The table below lists the ionisation energy, band gap and electron affinity of 7 films that contain oxygen, as calculated with PBEsol+U in VASP. All structures used here had been relaxed beforehand, with PBE.

\begin{tabular}{lrrrrr}
\hline
crystal & crystal structure & film & ionisation energy (eV) & band gap (eV) & electron affinity (eV) \\
\hline
VAlO4(100) & I-4m2 & 3.7 Å & 7.8 & 2.99 & 4.82 \\
TiSnO4(100) & I-4m2 & 3.9 Å & 7.8 & 2.75 & 5.00 \\
MgZnO2(110) & P4/mmm & 4.3 Å & 5.3 & 1.88 & 3.38 \\
TiO2(001) & I4\_1/amd & 12.1 Å & 6.2 & 1.70 & 4.46 \\
TiSiO4(100) & Cmmm & 9.4 Å & 7.6 & 1.13 & 6.43 \\
ZnSn2O5(001) & Cmcm & 10.4 Å & 6.7 & 0.73 & 5.96 \\
TiWO4(001) & P2\_1/c & 9.9 Å & 5.0 & 0.29 & 4.67 \\
\hline
\end{tabular}

Of the crystals listed, VAlO4(100) has the largest band gap (2.99 eV), while TiWO4(001) has the smallest band gap (0.29 eV). The ionisation energy and the band gap are seen to rise together in most cases, so that crystals with a higher ionisation energy tend to show a larger band gap. The trend does not hold for TiSiO4(100) and MgZnO2(110): although TiSiO4(100) has the higher ionisation energy of the two (7.6 eV against 5.3 eV), its band gap of 1.13 eV is smaller than the 1.88 eV of MgZnO2(110).